## Crystals of space group Imm2: minimum direct gaps

This page collects the calculated minimum direct gaps of 10 crystals of space group Imm2, obtained with PBEsol in GPAW. Mean atomic masses come from the formulas, not from the calculations.

| crystal | minimum direct gap (eV) | mean atomic mass (u) |
|---|---|---|
| Al2GaIn2Sb5 | 0.379 | 96.2 |
| ZnCd2Se3 | 0.618 | 87.9 |
| MgZn2Te2Se | 1.171 | 81.5 |
| Ga3As2P | 0.905 | 65.0 |
| In2BAsP2 | 0.650 | 62.9 |
| Al3Sb2P | 0.788 | 59.2 |
| Ga3AsP2 | 1.359 | 57.7 |
| Al2GaAs2P | 1.645 | 50.8 |
| HfTiSiGeO8 | 1.414 | 37.9 |
| BaZrAl2O6 | 3.242 | 37.9 |

On the whole, the mean atomic mass is lower where the minimum direct gap is larger. Compare MgZn2Te2Se and In2BAsP2: the minimum direct gap of MgZn2Te2Se is larger (1.171 eV against 0.650 eV), but its mean atomic mass is higher (81.5 u against 62.9 u). BaZrAl2O6 tops the table in minimum direct gap with 3.242 eV, while Al2GaIn2Sb5 is at the bottom with 0.379 eV.